## Elastic constant C33, lattice parameter a and elastic constant C12 of crystals of space group P4/mbm that contain silicon

Calculations with PBEsol, run in VASP 6.6.1, supply the elastic constant C33, lattice parameter a and elastic constant C12 of the 9 crystals of space group P4/mbm that contain silicon in the table.

| crystal | C33 (GPa) | a (Å) | C12 (GPa) |
|---|---|---|---|
| Ti2TaSi2 | 244 | 6.6649 | 98 |
| Ti2IrSi2 | 271 | 6.0963 | 154 |
| Ti2RuSi2 | 228 | 6.1487 | 152 |
| Ti2WSi2 | 251 | 6.4990 | 142 |
| Zr2TiSi2 | 218 | 6.8171 | 76 |
| Ti2PtSi2 | 226 | 6.1793 | 132 |
| TiTa2Si2 | 336 | 6.6047 | 104 |
| Ti2PdSi2 | 229 | 6.2120 | 112 |
| TiNb2Si2 | 324 | 6.6333 | 102 |

- A higher elastic constant C12 usually goes with a smaller lattice parameter a, although the trend is not strict.
- Compare Ti2WSi2 with Ti2PtSi2: the elastic constant C12 of Ti2WSi2, 142 GPa, exceeds that of Ti2PtSi2, 132 GPa, yet the lattice parameter a of Ti2WSi2, 6.4990 Å, is larger than the 6.1793 Å of Ti2PtSi2.
- The lattice parameter a ranges from 6.0963 Å for Ti2IrSi2 to 6.8171 Å for Zr2TiSi2.